Minimum optical phonon frequency, volume per atom and Fermi velocity in crystals of space group P6/mmm

What follows is a table of 8 crystals of space group P6/mmm. For each, the minimum optical phonon frequency, volume per atom and Fermi velocity come from calculations with PBE, carried out in CP2K 2026.2.

\begin{tabular}{lrrr}
\hline
crystal & min. optical phonon at Γ (cm⁻¹) & volume per atom (Å³) & mean Fermi velocity (×10⁵ m/s) \\
\hline
Hg2Bi & -26 & 28.3 & 9.1 \\
LaGa2 & -148 & 24.3 & 5.2 \\
Zr & 63 & 23.5 & 3.3 \\
Nb & -170 & 18.5 & 4.6 \\
LuSi2 & 133 & 18.3 & 7.0 \\
Mo & -204 & 16.1 & 4.1 \\
Li2Pd & -113 & 14.2 & 8.3 \\
LaB2 & 275 & 13.9 & 5.5 \\
\hline
\end{tabular}

Knowing the volume per atom of a crystal here tells us little about its minimum optical phonon frequency. Of all the crystals in the table, Hg2Bi has the largest volume per atom, at 28.3 Å³, and LaB2 has the smallest, at 13.9 Å³. Nb and LuSi2 are a near match in volume per atom (18.5 Å³ and 18.3 Å³) but not in minimum optical phonon frequency, which is -170 cm⁻¹ for Nb and 133 cm⁻¹ for LuSi2. Phonon frequencies are normally positive. When the table shows a negative one, it stands for an imaginary frequency, a sign that the crystal is not stable as built here.